Results for crystals of three elements: minimum direct gap, phonon-limited hole mobility at 300 K and volume per atom

For 7 crystals of three elements I computed the minimum direct gap, phonon-limited hole mobility at 300 K and volume per atom with r2SCAN in VASP 6.6.1. The table gives the results. Mobilities combine HSE06 bands (VASP) with GGA electron–phonon couplings (Quantum ESPRESSO).

```
crystal     structure  minimum direct gap (eV)  hole mobility at 300 K (cm²/(V s))  volume per atom (Å³)
Al2GaN3          Imm2                      3.8                               42.71                  10.7
TiPtSn   half-Heusler                      1.7                               58.97                  19.8
Al2InP3          P3m1                      2.4                              109.25                  22.1
AlSiP            P3m1                      2.3                              137.71                  20.5
Ga4AsP3         P-43m                      1.6                              308.87                  20.8
NbInPt   half-Heusler                      0.7                              866.76                  20.2
Ca2AuP        Heusler                      0.7                             1098.81                  22.7
```

The 3 crystals that contain aluminium have a mean minimum direct gap of 2.8 eV, the others one of 1.2 eV. Most crystals with a higher phonon-limited hole mobility at 300 K have a smaller minimum direct gap. One exception is Al2InP3: its phonon-limited hole mobility at 300 K is higher than that of TiPtSn (109.25 cm²/(V s) against 58.97 cm²/(V s)), yet its minimum direct gap is larger (2.4 eV against 1.7 eV).